# Calculated outward shift of the neighbours and density of states near the Fermi level for ruthenium vacancies

Below are 10 ruthenium vacancies. Their outward shift of the neighbours and density of states near the Fermi level come from calculations with PBE, run in VASP.

| crystal | crystal structure | defect | mean outward shift of neighbours (Å) | DOS within 0.4 eV of the Fermi level (states/eV per atom) |
|---|---|---|---|---|
| RuWN2 | P3m1 | Ru vacancy, cell of 35 atoms | 0.21 | 0.55 |
| RuO2 | P4_2/mnm | Ru vacancy, cell of 23 atoms | 0.20 | 0.56 |
| TiRuO4 | P-42_1m | Ru vacancy, cell of 23 atoms | 0.14 | 0.52 |
| MnBe4Ru | P6_3mc | Ru vacancy, cell of 35 atoms | 0.01 | 0.39 |
| AlRu | CsCl type | Ru vacancy, cell of 31 atoms | 0.01 | 0.74 |
| Al6Cu2Ru | P-3m1 | Ru vacancy, cell of 35 atoms | 0.00 | 0.37 |
| IrRu | P4/mmm | Ru vacancy, cell of 31 atoms | −0.01 | 1.02 |
| Pt2Ru | Immm | Ru vacancy, cell of 26 atoms | −0.02 | 1.34 |
| ScRu2 | P6_3/mmc | Ru vacancy (site 2 of 2), cell of 35 atoms | −0.03 | 1.06 |
| TaNb2Ru9 | P4/mmm | Ru vacancy (site 3 of 4), cell of 23 atoms | −0.04 | 1.16 |

- Of all the crystals here, the Ru vacancy in RuWN2 has the largest outward shift of the neighbours, with 0.21 Å. The smallest outward shift of the neighbours is found for the Ru vacancy in TaNb2Ru9, with −0.04 Å.
- For most crystals here, the outward shift of the neighbours and the density of states near the Fermi level change in opposite directions. A larger outward shift of the neighbours usually comes with a lower density of states near the Fermi level.
- The Ru vacancy in RuO2 and the Ru vacancy in Al6Cu2Ru go against this tendency. The Ru vacancy in RuO2 has the larger outward shift of the neighbours of the two (0.20 Å and 0.00 Å), but its density of states near the Fermi level of 0.56 states/eV per atom is higher than that of the Ru vacancy in Al6Cu2Ru, which is 0.37 states/eV per atom.